Here we turn to 9 point defects in crystals that contain aluminium, whose maximum gap near the Fermi level, substitution energy and distance to the site's neighbours were calculated with r2SCAN. All calculations were made in the unnamed code, and the table below sets out the results.

| crystal | crystal structure | defect | max. gap near the Fermi level (eV) | substitution energy (eV) | mean distance to neighbours (Å) |
|---|---|---|---|---|---|
| ScZnAlO4 | R3m | Si-doped, cell of 28 atoms | 3.593 | 3.661 | 1.755 |
| AlBN2 | Pmc2_1 | Si-doped, cell of 64 atoms | 2.508 | 1.568 | 1.798 |
| LaAlO3 | Imma | Ge-doped, cell of 40 atoms | 4.160 | 6.677 | 1.880 |
| Al2Ga4P5N | C2 | Zn-doped, cell of 36 atoms | 1.139 | 1.776 | 2.068 |
| Al3GaO6 | Cm | H-doped, cell of 40 atoms | 4.588 | 7.802 | 2.159 |
| Al2TeC | R3m | Cd-doped, cell of 64 atoms | 0.208 | 1.493 | 2.171 |
| Ga3AlN4 | P3m1 | S-doped, cell of 32 atoms | 2.117 | 2.914 | 2.278 |
| Al2InSb3 | Cm | Zn-doped, cell of 24 atoms | 1.040 | 0.684 | 2.652 |
| Al5In2As4P3 | R3m | Te-doped, cell of 42 atoms | 1.359 | 1.566 | 2.728 |

On the whole, the substitution energy is higher where the maximum gap near the Fermi level is larger. This is a tendency, not a strict law. Compare Si-doped AlBN2 with Zn-doped Al2Ga4P5N. The maximum gap near the Fermi level is 2.508 eV for Si-doped AlBN2 and 1.139 eV for Zn-doped Al2Ga4P5N, so that of Si-doped AlBN2 is larger. Even so, the substitution energy of Si-doped AlBN2, 1.568 eV, is lower than that of Zn-doped Al2Ga4P5N, 1.776 eV. The largest maximum gap near the Fermi level in the table belongs to H-doped Al3GaO6 (4.588 eV), the smallest to Cd-doped Al2TeC (0.208 eV). Taking the 3 crystals that contain oxygen on their own, we find a mean maximum gap near the Fermi level of 4.114 eV. For the remaining crystals the mean is 1.395 eV.

Each defect is taken as neutral, and its energy is given for exchange of atoms with the pure elements.